Reading a table of crystals of three elements: effective hole mass and minimum direct gap

We begin with a table of 12 crystals of three elements, giving the effective hole mass and minimum direct gap of each as calculated with mBJ in the program VASP 6.6.1. All geometries were taken from earlier relaxations with PBE+D3(BJ).

| crystal | structure | hole mass (mₑ) | minimum direct gap (eV) |
|---|---|---|---|
| CdPbO2 | P2_1/m | 1.2 | 1.8 |
| W4Se7S | Cm | 0.8 | 1.3 |
| Hf2SeS3 | P3m1 | 0.4 | 2.0 |
| Sn2Se3S | P3m1 | 0.8 | 1.4 |
| Ge2CO2 | I-4m2 | 0.9 | 3.1 |
| WMoS4 | R3m | 0.7 | 1.5 |
| WMoO4 | P-6m2 | 0.7 | 1.5 |
| Al2TeSe | R3m | 0.4 | 2.1 |
| Ga2SeS | P6_3mc | 0.5 | 2.3 |
| HfTiI8 | P2 | 0.7 | 1.5 |
| PtSnS4 | P2/m | 0.6 | 1.6 |
| In2TeSe | R3m | 0.2 | 0.7 |

The effective hole mass is largest for CdPbO2 (1.2 mₑ) and smallest for In2TeSe (0.2 mₑ). Setting the effective hole mass against the minimum direct gap, we find no consistent pattern in these crystals. The 3 crystals that contain oxygen have a mean effective hole mass of 0.9 mₑ, while the others average 0.6 mₑ.